# Density, volume per atom and effective electron mass of crystals that contain gold: calculated values

For 7 crystals that contain gold, the density, volume per atom and effective electron mass were calculated with PBEsol, using VASP. The results are collected in the following table. The column with the mean atomic mass did not come from the calculations but from the formulas.

| crystal | structure | density (g/cm³) | volume per atom (Å³) | electron mass (mₑ) | mean atomic mass (u) |
|---|---|---|---|---|---|
| Rb2Au2ICl5 | P1 | 4.8 | 30.3 | 0.15 | 86.90 |
| KAuCl4 | P2_1/c | 3.7 | 27.9 | 0.85 | 62.98 |
| KAuO2 | Cmcm | 5.8 | 19.2 | 1.20 | 67.02 |
| LaAuO2 | P6_3/mmc | 8.1 | 18.9 | 0.47 | 91.97 |
| LaYAu2O4 | P-3m1 | 8.1 | 17.6 | 0.46 | 85.72 |
| KAuO2 | P2_1/c | 7.0 | 16.0 | 0.81 | 67.02 |
| AlAuO3 | C2/c | 8.0 | 11.3 | 1.00 | 54.39 |

The volume per atom of KAuO2 (Cmcm), 19.2 Å³, lay close to that of LaAuO2, 18.9 Å³. Their density, on the other hand, was clearly different: 5.8 g/cm³ against 8.1 g/cm³. The volume per atom and the density largely ran against each other: a larger volume per atom usually came with a lower density.

This did not hold for LaAuO2 and KAuO2 (P2_1/c). The volume per atom of LaAuO2 was larger (18.9 Å³ against 16.0 Å³), while its density was higher (8.1 g/cm³ against 7.0 g/cm³). The higher density of LaAuO2 came from its heavier atoms. Their mean mass of 91.97 u exceeded the 67.02 u of KAuO2 (P2_1/c) by enough to outweigh the larger volume per atom of LaAuO2, as density is the mean atomic mass divided by that volume. The mean density was 5.5 g/cm³ for the 3 crystals that contain potassium and 7.2 g/cm³ for the others.